The following table gives calculated values of density and transverse speed of sound for 17 crystals that contain arsenic. All values were obtained with PET-OMat-S in UPET.

| crystal | density (g/cm³) | transverse speed of sound (km/s) |
|---|---|---|
| TaAsP (C2/m) | 9.123 | 2.901 |
| TiNi4As2 (P4_2/mnm) | 7.945 | 2.584 |
| Ta2NbAsO10 (Cm) | 6.185 | 3.299 |
| Ga4In2AsN5 (Cm) | 6.094 | 3.141 |
| In6Sb5As (P-4m2) | 5.377 | 1.837 |
| In4Sb2AsP (Pmm2) | 5.227 | 2.029 |
| AlGa6In5Sb9As3 (Cm) | 5.225 | 2.145 |
| MgVAs2 (P6_3/mmc) | 5.188 | 2.739 |
| Ga2AgAsSeS (C222_1) | 5.001 | 2.199 |
| AlGaIn2SbAs3 (Pmm2) | 4.984 | 2.385 |
| Al2GaSbAs2 (I-4m2) | 4.242 | 2.812 |
| AlBAsN (Pmm2) | 4.210 | 3.427 |
| Al4In2As5P (Cm) | 4.139 | 2.910 |
| Al2SbAs (P3m1) | 3.884 | 2.871 |
| Na4HgAs2 (R-3m) | 3.621 | 1.783 |
| NaAs (P2_12_12_1) | 3.263 | 1.547 |
| Al4GaAsP4 (Cm) | 2.924 | 3.946 |

At the extremes of the table are Al4GaAsP4, whose transverse speed of sound of 3.946 km/s is the highest transverse speed of sound listed, and NaAs, whose transverse speed of sound of 1.547 km/s is the lowest transverse speed of sound. Comparing the density with the transverse speed of sound across the table reveals no consistent pattern.